**Films with (0001) faces and their density of states near the Fermi level, mean nearest-neighbour distance and work function**

Calculations with PBE in VASP 6.6.1 gave the density of states near the Fermi level, mean nearest-neighbour distance and work function of 8 films with (0001) faces. The table shows the results.

```
crystal	crystal structure	film	DOS within 0.2 eV of the Fermi level (states/eV per atom)	mean nearest-neighbour distance (Å)	work function (eV)
Ag(0001)	hcp	14.4 Å	0.304	2.9227	4.415
Ti2O3(0001)	R-3c	4.7 Å	0.666	1.8825	3.328
NbW4(0001)	R-3m	9.3 Å	0.794	2.6210	4.173
Co2Rh(0001)	–	12 Å, Rh at the surface	1.119	2.4750	5.207
Fe2Ni(0001)	P-3m1	9.8 Å	1.173	2.3919	4.016
Mn3Ge(0001)	P6_3/mmc	8.3 Å	1.175	2.5097	4.539
NbMo2(0001)	CdI2 type	5.6 Å	1.261	2.5474	3.787
Lu(0001)	hcp	8.2 Å	2.336	3.3692	3.275
```

The mean nearest-neighbour distance and the density of states near the Fermi level show no clear relation in this table. The smallest mean nearest-neighbour distance belongs to Ti2O3(0001) (1.8825 Å). The largest belongs to Lu(0001) (3.3692 Å).